### Crystals of three elements, calculated shear modulus, transverse speed of sound, formation energy and bulk modulus

The following shear modulus, transverse speed of sound, formation energy and bulk modulus values were obtained from CP2K calculations with PBEsol. The set comprised 13 crystals of three elements.

| crystal | structure | shear modulus (GPa) | transverse speed of sound (km/s) | formation energy (eV/atom) | bulk modulus (GPa) |
|---|---|---|---|---|---|
| Zn3Te2Se | Imm2 | 25 | 2.123 | −0.4678 | 53.80 |
| LiZnAs | half-Heusler | 43 | 3.007 | −0.4710 | 58.92 |
| TiAlNi2 | Heusler | 73 | 3.374 | −0.6302 | 180.84 |
| NbSiAs | P4/nmm | 101 | 3.882 | −0.6595 | 162.12 |
| NbCoSi | half-Heusler | 113 | 4.068 | −0.6686 | 207.80 |
| AlWN2 | P3m1 | 103 | 3.393 | −0.7672 | 247.10 |
| HfSiS4 | I4_1/amd | 45 | 3.167 | −1.0794 | 94.78 |
| RbCdBr3 | cubic perovskite | 13 | 1.714 | −1.3772 | 27.92 |
| KHCl2 | I4/mcm | 9 | 2.131 | −1.3993 | 15.74 |
| K4I3Cl | Pm-3m | 7 | 1.535 | −1.7384 | 12.97 |
| Ca3AsBr3 | Pm-3m | 24 | 2.607 | −1.8540 | 37.37 |
| ScInO3 | P3m1 | 39 | 2.587 | −2.4978 | 151.87 |
| SrHfO3 | cubic perovskite | 107 | 3.757 | −3.5186 | 171.70 |

A higher shear modulus mostly went together with a higher bulk modulus. Against the tendency, LiZnAs shows a higher shear modulus than ScInO3 (43 GPa vs. 39 GPa), while its bulk modulus is lower (58.92 GPa vs. 151.87 GPa). The highest bulk modulus in the table belonged to AlWN2, at 247.10 GPa, and the lowest to K4I3Cl, at 12.97 GPa.